# Calculated volume per atom, density of states at the Fermi level and maximum zone-centre phonon frequency without LO shift of crystals with the rock-salt structure

The table below gives calculated values of the volume per atom, density of states at the Fermi level and maximum zone-centre phonon frequency without LO shift for 7 crystals with the rock-salt structure. All calculations used PBEsol as implemented in VASP.

```
crystal  volume per atom (Å³)  DOS at the Fermi level (states/eV per atom)  max. phonon at Γ, no LO shift (cm⁻¹)
HfSi                   18.584                                        0.255                                   351
TiSi                   15.976                                        0.277                                   412
AlAs                   18.108                                        0.397                                   195
CdTe                   27.129                                        0.502                                    85
SiPb                   24.226                                        0.580                                   193
NiO                     8.694                                        0.921                                   337
FeTe                   18.884                                        2.280                                   158
```

The volume per atom ranges from 8.694 Å³ for NiO to 27.129 Å³ for CdTe. A larger volume per atom mostly goes together with a lower maximum zone-centre phonon frequency without LO shift. One departure from this trend involves HfSi and AlAs: although the volume per atom of HfSi is larger (18.584 Å³ versus 18.108 Å³), its maximum zone-centre phonon frequency without LO shift, 351 cm⁻¹, is higher than that of AlAs, 195 cm⁻¹. HfSi and FeTe have nearly the same volume per atom (18.584 Å³ and 18.884 Å³) but clearly different maximum zone-centre phonon frequencies without LO shift (351 cm⁻¹ and 158 cm⁻¹).